Calculated density of states near the Fermi level, surface energy and work function for films that contain nitrogen

The following table gives density of states near the Fermi level, surface energy and work function for 8 films that contain nitrogen, as calculated by Quantum ESPRESSO at the PBEsol level.

```
crystal        crystal structure    film  DOS within 0.2 eV of the Fermi level (states/eV per atom)  surface energy (J/m²)  work function (eV)
Ta2NbCN2(010)               Amm2   4.6 Å                                                       1.11                   3.64                4.45
Ta3Mo3N4(110)               P4mm   6.4 Å                                                       0.58                   2.39                3.72
TiMoN(100)                  Imma   4.1 Å                                                       0.99                   2.22                3.58
ZrNb2CN2(001)             I4/mmm   6.7 Å                                                       0.33                   1.38                2.84
Ta2WN3(10-10)              P-62m   8.9 Å                                                       0.44                   2.77                4.67
Ta2NbN3(010)                Imm2   4.5 Å                                                       0.71                   3.51                4.29
Ca2N(11-20)                 R-3m  10.7 Å                                                       0.36                   0.88                2.36
ScN(110)               rock salt  14.2 Å                                                       0.06                   2.95                3.22
```

A larger work function mostly goes with a higher surface energy. Ta3Mo3N4(110) and ScN(110) do not follow this tendency. The work function of Ta3Mo3N4(110) is larger (3.72 eV vs. 3.22 eV), yet its surface energy is lower than that of ScN(110) (2.39 J/m² vs. 2.95 J/m²). For the 4 entries that contain tantalum, the mean work function is 4.28 eV. It is 3.00 eV for all other entries. Work function ranges from 2.36 eV for Ca2N(11-20) to 4.67 eV for Ta2WN3(10-10).